**Density and volume per atom of crystals of space group P6_3/mmc**

UPET calculations with PET-MAD-S 1.6 gave the density and volume per atom of the 8 crystals of space group P6_3/mmc tabulated below. Unlike the other columns, the mean atomic mass comes from the formula alone.

<table>
<tr><th>crystal</th><th>density (g/cm³)</th><th>mean atomic mass (u)</th><th>volume per atom (Å³)</th></tr>
<tr><td>MnBe2</td><td>5.0</td><td>24.32</td><td>8.149</td></tr>
<tr><td>ZrAl2</td><td>4.6</td><td>48.40</td><td>17.425</td></tr>
<tr><td>Zr3AlC2</td><td>5.6</td><td>54.11</td><td>16.013</td></tr>
<tr><td>CsCl</td><td>2.7</td><td>84.18</td><td>52.391</td></tr>
<tr><td>CaLaSn</td><td>5.4</td><td>99.23</td><td>30.679</td></tr>
<tr><td>SrInSn</td><td>5.6</td><td>107.05</td><td>31.567</td></tr>
<tr><td>Cs3Sb</td><td>3.9</td><td>130.12</td><td>55.957</td></tr>
<tr><td>CdAu3</td><td>16.0</td><td>175.83</td><td>18.225</td></tr>
</table>

A higher mean atomic mass tends to go with a larger volume per atom. The tendency fails for CdAu3 compared with CsCl: mean atomic mass 175.83 u against 84.18 u, yet volume per atom 18.225 Å³ against 52.391 Å³, so its volume per atom is smaller despite its higher mean atomic mass. Cs3Sb has the largest volume per atom in the table (55.957 Å³), MnBe2 the smallest volume per atom (8.149 Å³).